Table of density of states near the Fermi level and change in volume per atom for tantalum-doped crystals

Below are calculated density of states near the Fermi level and change in volume per atom for 8 tantalum-doped crystals. Method: r2SCAN, program: VASP.

| crystal | crystal structure | defect | DOS within 0.4 eV of the Fermi level (states/eV per atom) | change in volume (%) |
|---|---|---|---|---|
| V2CN | P4/mmm | Ta-doped, cell of 32 atoms | 0.64 | 2.0 |
| Fe | bcc | Ta-doped, cell of 32 atoms | 0.75 | 0.9 |
| Ir | fcc | Ta-doped, cell of 27 atoms | 0.84 | 0.7 |
| TiIr3 | Cu3Au type | Ta-doped, cell of 32 atoms | 0.67 | 0.5 |
| ZrHfTi2Si8 | Cm | Ta-doped, cell of 24 atoms | 0.30 | 0.4 |
| NbC | rock salt | Ta-doped, cell of 32 atoms | 0.35 | 0.0 |
| Hf4C3N | Pm-3m | Ta-doped, cell of 32 atoms | 0.18 | -0.8 |
| ZrC | rock salt | Ta-doped, cell of 32 atoms | 0.15 | -1.1 |

Of all the crystals here, Ta-doped ZrC has the smallest change in volume per atom, -1.1 %, and Ta-doped V2CN the largest, 2.0 %. As a rule, though with exceptions, the change in volume per atom is larger where the density of states near the Fermi level is higher. Compare Ta-doped Ir and Ta-doped V2CN: Ta-doped Ir has a density of states near the Fermi level of 0.84 states/eV per atom and Ta-doped V2CN one of 0.64 states/eV per atom, so Ta-doped Ir has the higher density of states near the Fermi level. Its change in volume per atom is smaller, though: 0.7 % for Ta-doped Ir, 2.0 % for Ta-doped V2CN.